Films that contain iron: density of states near the Fermi level and maximum atomic spin moment

None of the numbers in this table were measured. They are the density of states near the Fermi level and maximum atomic spin moment of 11 films that contain iron, computed with PBE in FLEUR.

| crystal | crystal structure | film | DOS within 0.2 eV of the Fermi level (states/eV per atom) | max. spin moment of an atom (μB) |
|---|---|---|---|---|
| TiAlFe2(110) | – | 8 Å, Ti at the surface | 1.095 | 1.50 |
| Nb5Mn3Fe2(010) | – | 11 Å, Fe at the surface | 1.031 | 1.77 |
| Ta2Fe(001) | – | 10 Å, Fe at the surface | 1.554 | 2.02 |
| MnFe2(001) | Fmmm | 12.1 Å | 1.231 | 2.33 |
| Fe2NiRu2(001) | – | 7 Å, Ru at the surface | 1.640 | 2.43 |
| GaFe3(111) | Cu3Au type | 4.2 Å | 1.158 | 2.55 |
| Fe4Ag(111) | – | 8 Å, Ag at the surface | 0.815 | 2.61 |
| Fe3Ni2(0001) | R-3m | 4.1 Å | 1.186 | 2.77 |
| Fe3Pt(111) | Cu3Au type | 6.5 Å | 1.294 | 2.94 |
| Fe2Au3(001) | – | 10 Å, Fe at the surface | 1.142 | 3.12 |
| Fe2NiO3(001) | – | 13 Å, Fe at the surface | 0.726 | 3.59 |

The density of states near the Fermi level does not appear to follow the maximum atomic spin moment in any clear way for this set of crystals.